## Table: surface energy, work function and band gap of films that contain indium

Below are the surface energy, work function and band gap of 14 films that contain indium. All values come from PBEsol calculations run in GPAW.

| crystal | crystal structure | film | surface energy (J/m²) | work function (eV) | band gap (eV) |
|---|---|---|---|---|---|
| Na3In(100) | I4/mmm | 4.8 Å | 0.28 | 2.703 | 0.0 |
| InTe(101) | I4/mcm | 10.7 Å | 0.42 | 4.295 | 0.0 |
| In8CuAu(010) | C222 | 17.9 Å | 0.52 | 3.974 | 0.0 |
| In4Au(100) | C2/m | 6.0 Å | 0.52 | 4.019 | 0.0 |
| InAs(110) | rock salt | 12.0 Å | 0.64 | 4.706 | 0.0 |
| In2Au(110) | antifluorite | 9.2 Å | 0.73 | 4.357 | 0.0 |
| Ga2InTl3C3(10-10) | P-62m | 21.4 Å | 1.05 | 3.780 | 0.0 |
| GaInPt(110) | half-Heusler | 6.5 Å | 1.06 | 4.476 | 0.0 |
| In2Pt(110) | antifluorite | 6.8 Å | 1.07 | 4.459 | 0.0 |
| In2WMoAs2(010) | C2/m | 8.3 Å | 1.12 | 4.213 | 0.0 |
| ScInCu2(110) | Heusler | 6.7 Å | 1.51 | 4.182 | 0.0 |
| HfIn(010) | Pnma | 6.1 Å | 1.52 | 4.404 | 0.0 |
| ZrHfIn2(010) | P2_1/m | 8.2 Å | 1.58 | 4.135 | 0.0 |
| Sc2InN3(10-10) | P-3m1 | 5.6 Å | 2.92 | 2.980 | 0.0 |

At 2.92 J/m², the surface energy of Sc2InN3(10-10) is the highest in the set. The surface energy of Na3In(100), 0.28 J/m², is the lowest. No consistent trend links the work function to the surface energy across these crystals. Splitting the table, the 3 crystals that contain gold give a mean surface energy of 0.59 J/m² and the others a mean of 1.20 J/m².